# Sheets that contain oxygen and their calculated minimum direct gap and energy above the bulk

The table below lists the minimum direct gap and energy above the bulk of 11 sheets that contain oxygen, which we calculate with r2SCAN+D3(BJ) in VASP 6.6.1.

```
crystal          form  minimum direct gap (eV)  energy above the bulk (J/m²)
As2O3    single layer                      4.8                          0.19
NbI2O        3 layers                      1.1                          0.26
Tl2O         4 layers                      1.0                          0.35
ZnSn3O4  single layer                      3.0                          0.38
SnO2         5 layers                      2.6                          0.42
ZnSn5O6  single layer                      3.0                          0.42
MgSn5O6      2 layers                      1.9                          0.46
LiHO         4 layers                      4.6                          0.47
V2O5     single layer                      2.8                          0.49
CdSn5O6  single layer                      1.8                          0.55
Cu2SO4       3 layers                      1.9                          0.62
```

The energy above the bulk is highest for Cu2SO4, at 0.62 J/m², and lowest for As2O3, at 0.19 J/m². Comparing the energy above the bulk with the minimum direct gap, we see no consistent pattern in this table.